### Table: densities of crystals of two elements

For 9 crystals of two elements, the densities were calculated with PBE using VASP 6.6.1. The results are tabulated below. Unlike the other columns, the mean atomic mass followed directly from the formula.

| crystal | structure | mean atomic mass (u) | density (g/cm³) |
|---|---|---|---|
| NaOs3 | Fm-3m | 148.4 | 16.76 |
| CuOs | Fd-3m | 126.9 | 15.70 |
| SrRe | WC type | 136.9 | 10.69 |
| AlNi | Pm | 42.8 | 5.87 |
| ZrC | wurtzite | 51.6 | 5.55 |
| InO5 | P6/mmm | 32.5 | 5.03 |
| BeSe | F-43m | 44.0 | 3.19 |
| CaB6 | P-1 | 15.0 | 1.95 |
| NaH3 | P1 | 6.5 | 0.72 |

NaOs3 came out with the highest density (16.76 g/cm³), while NaH3 had the lowest density (0.72 g/cm³). The table showed a tendency for the mean atomic mass to be higher in crystals whose density was higher.

One case ran the other way: CuOs, with the higher density (15.70 g/cm³ against 10.69 g/cm³ for SrRe), had a mean atomic mass of 126.9 u, lower than the 136.9 u of SrRe. SrRe had heavier atoms than CuOs and was still less dense. This followed entirely from the larger volume per atom, 21.27 Å³ compared with 13.42 Å³, since density is mean atomic mass over volume per atom.